What follows is a table of electron affinity and minimum direct gap for 10 films with (100) faces, computed with VASP 6.6.1 at the optB86b-vdW level. The crystal structures used here had already been relaxed with PBEsol before these calculations were run.

```
crystal          crystal structure                    film  electron affinity (eV)  minimum direct gap (eV)
ZnCd4Se2S3(100)               Imm2                   6.2 Å                    4.23                     1.70
TiO2(100)                 P4_2/mnm                   9.2 Å                    5.44                     2.43
Si2Ge3Sn(100)                I-4m2         6.1 Å, H-capped                    3.56                     1.03
YVO4(100)                 I4_1/amd                   3.6 Å                    3.85                     3.51
SrO2(100)                        –  10 Å, O at the surface                    1.99                     2.23
Ga2O3(100)                    C2/m                  17.9 Å                    4.91                     2.31
YNbO4(100)                    P2_1                  15.3 Å                    4.41                     2.62
PbCl2(100)                    Pnma                  11.3 Å                    3.10                     2.85
NaN3(100)                     C2/m                  14.8 Å                    1.60                     4.11
Pb5TeSe4(100)                 C2/m                  18.9 Å                    4.12                     0.50
```

No clear trend connects the minimum direct gap with the electron affinity here. Of all entries, NaN3(100) has the largest minimum direct gap, at 4.11 eV, while Pb5TeSe4(100) has the smallest minimum direct gap, at 0.50 eV.